Table entries give the volume per atom and formation energy for 7 crystals that contain arsenic. These values come from r2SCAN+rVV10+SOC calculations carried out in the unnamed code. The column of mean atomic masses is derived from the formula, not from the calculations.

| crystal | volume per atom (Å³) | formation energy (eV/atom) | mean atomic mass (u) |
|---|---|---|---|
| CdPbAs2 (I-42d) | 29.4 | −0.011 | 117 |
| MgBePb2As4 (I-4) | 25.7 | −0.138 | 93 |
| MgBeGe2As4 (I-4) | 22.0 | −0.253 | 60 |
| MgBeSi2As4 (I-4) | 21.0 | −0.305 | 49 |
| CsAsF6 (R-3) | 16.1 | −2.709 | 40 |
| TlAsF6 (R-3) | 14.4 | −2.338 | 49 |
| RbAsF6 (R-3) | 14.3 | −2.697 | 34 |

The volume per atom ranges from 14.3 Å³ for RbAsF6 to 29.4 Å³ for CdPbAs2. A larger volume per atom usually goes together with a higher mean atomic mass in this table. CsAsF6 and TlAsF6 run against this tendency. CsAsF6 has the larger volume per atom (16.1 Å³ against 14.4 Å³), yet its mean atomic mass is lower (40 u against 49 u). The mean volume per atom is 14.9 Å³ for the 3 crystals that contain fluorine. It is 24.5 Å³ for all other crystals in the table.